## Calculated surface energy, electron affinity and mean nearest-neighbour distance of films with (010) faces

We calculated the surface energy, electron affinity and mean nearest-neighbour distance of 10 films with (010) faces with PBE+D3. The runs were done in CP2K. The table shows the results.

\begin{tabular}{lrrrrr}
\hline
crystal & crystal structure & film & surface energy (J/m²) & electron affinity (eV) & mean nearest-neighbour distance (Å) \\
\hline
GaIn2Sb3(010) & Imm2 & 6.8 Å & 0.56 & 4.41 & 2.78 \\
In3Sb2As(010) & Imm2 & 20.7 Å & 0.51 & 4.42 & 2.74 \\
ZnHg2Te3(010) & Imm2 & 13.8 Å & 0.25 & 4.16 & 2.71 \\
Li2AgBr3(010) & C2/m & 18.0 Å & 0.44 & 3.41 & 2.69 \\
Hg3SeS2(010) & Cm & 19.0 Å & 0.33 & 5.28 & 2.55 \\
CaMgF4(010) & Cmmm & 3.6 Å & 0.82 & 3.17 & 2.11 \\
ZnCd3O4(010) & C2/m & 4.9 Å & 1.25 & 4.84 & 2.05 \\
GeSnO4(010) & Cmmm & 10.0 Å & 1.27 & 6.51 & 1.96 \\
SiGeO4(010) & Pc & 15.3 Å & 1.79 & 5.23 & 1.65 \\
SrCO3(010) & Pnma & 10.3 Å & 1.00 & 2.38 & 1.54 \\
\hline
\end{tabular}

The surface energy ranges from 0.25 J/m² for ZnHg2Te3(010) to 1.79 J/m² for SiGeO4(010). Crystals with a higher surface energy mostly have a smaller mean nearest-neighbour distance. One exception is GaIn2Sb3(010). It has a higher surface energy than Hg3SeS2(010) (0.56 J/m² against 0.33 J/m²), but a larger mean nearest-neighbour distance (2.78 Å against 2.55 Å). A further exception is GeSnO4(010) compared with SrCO3(010). The surface energy of GeSnO4(010) is higher, 1.27 J/m² compared with 1.00 J/m². Yet its mean nearest-neighbour distance, 1.96 Å, is larger than the 1.54 Å of SrCO3(010). The mean surface energy is 1.33 J/m² for the crystals that contain oxygen. There are 4 of them. The mean for all other crystals is 0.48 J/m².